For 12 crystals that contain selenium, the densities were calculated with PBE, using the unnamed code, and the results are collected in the following table. No calculation is needed for the mean atomic mass, which is determined by the formula of each crystal.

| crystal | density (g/cm³) | mean atomic mass (u) |
|---|---|---|
| Be2Se (P6/mmm) | 3.80 | 32 |
| Be2Se (I4/mmm) | 2.37 | 32 |
| Zn3Se2S (I-4m2) | 4.78 | 64 |
| ZnCd2SeS2 (I-4m2) | 4.79 | 72 |
| GaSe4 (P-3m1) | 4.66 | 77 |
| Cu2ZnSnSe4 (I-42m) | 5.44 | 78 |
| Zn2CdSe3 (P6mm) | 5.30 | 80 |
| Cd3SeS2 (I-4m2) | 4.89 | 80 |
| SnSe3 (Fm-3m) | 6.59 | 89 |
| CdSe (wurtzite) | 5.34 | 96 |
| Si3Bi2TeSe2 (P4/mmm) | 6.64 | 98 |
| PbSe (P4/nmm) | 7.87 | 143 |

On the whole, a higher mean atomic mass is accompanied by a higher density, though some exceptions occur. Exceptions do occur. For Zn2CdSe3, a mean atomic mass of 80 u is found together with a density of 5.30 g/cm³, and for Cu2ZnSnSe4, a mean atomic mass of 78 u together with a density of 5.44 g/cm³. Thus Zn2CdSe3 has the higher mean atomic mass, but its density is lower.